None of the values in this table are measured. The substitution energy and gap between filled and empty levels of these 8 zirconium-doped crystals that contain oxygen come from PBE calculations carried out in VASP 6.6.1.

| crystal | crystal structure | defect | substitution energy (eV) | gap between filled and empty levels (eV) |
|---|---|---|---|---|
| KNbO3 | R3m | Zr-doped, cell of 35 atoms | 0.378 | 0.0 |
| Ba2HfTiO6 | Fm-3m | Zr-doped, cell of 40 atoms | 0.398 | 2.4 |
| NaNbO3 | R3c | Zr-doped, cell of 30 atoms | 0.657 | 0.0 |
| Hf3GeO8 | P-43m | Zr-doped, cell of 24 atoms | 0.271 | 4.0 |
| Li2TaNbO6 | R3 | Zr-doped, cell of 40 atoms | 0.865 | 0.0 |
| LaYAl2O6 | R32 | Zr-doped, cell of 40 atoms | 3.361 | 0.0 |
| TiO2 | P4_2/mnm | Zr-doped, cell of 24 atoms | -0.913 | 2.0 |
| CeO2 | fluorite | Zr-doped, cell of 24 atoms | 0.649 | 1.8 |

As a rule, the crystals with a larger gap between filled and empty levels have a lower substitution energy, though the rule is not strict. The tendency does not hold everywhere. Take Zr-doped CeO2 and Zr-doped KNbO3: Zr-doped CeO2 has the larger gap between filled and empty levels, 1.8 eV against 0.0 eV, but its substitution energy of 0.649 eV is higher than the 0.378 eV of Zr-doped KNbO3. Averaged over the 3 crystals that contain niobium, the gap between filled and empty levels is 0.0 eV, compared with 2.0 eV for the remaining ones. The defect energies assume neutral defects and atoms exchanged with the pure elements.